# Data brief on films that contain tungsten: mean nearest-neighbour distance and surface energy

For 10 films that contain tungsten, I give the mean nearest-neighbour distance and surface energy below. These are calculated values, obtained with PET-OMAD-S as implemented in UPET.

| crystal | crystal structure | film | mean nearest-neighbour distance (Å) | surface energy (J/m²) |
|---|---|---|---|---|
| W4Mo(010) | Fmmm | 6.8 Å | 2.6735 | 3.442 |
| VW(100) | Cmmm | 6.2 Å | 2.5315 | 3.657 |
| WMo3N2(100) | Imm2 | 6.3 Å | 2.0647 | 2.042 |
| NbW2Si6(001) | C2/m | 13.5 Å | 2.5472 | 2.715 |
| WSiGe(110) | I4mm | 4.6 Å | 2.5261 | 1.943 |
| Pt3W(100) | I4/mmm | 3.9 Å | 2.6031 | 2.363 |
| RuWO4(100) | Cmmm | 13.5 Å | 1.9132 | 1.419 |
| ZrWSi2(010) | Pmc2_1 | 14.9 Å | 2.5125 | 2.199 |
| HfWO4(100) | P2_1 | 9.8 Å | 1.9911 | 1.244 |
| WMo2(100) | Fmmm | 7.8 Å | 2.6263 | 3.850 |

The surface energy and the mean nearest-neighbour distance tend to rise together in this table. Compare VW(100) with Pt3W(100): VW(100) has the higher surface energy (3.657 J/m² versus 2.363 J/m²), but a mean nearest-neighbour distance (2.5315 Å) that is smaller than that of Pt3W(100) (2.6031 Å). For the 3 entries that contain molybdenum, the mean surface energy comes to 3.111 J/m². For the others it is 2.220 J/m². The surface energy is highest for WMo2(100) and lowest for HfWO4(100), at 3.850 J/m² and 1.244 J/m² respectively.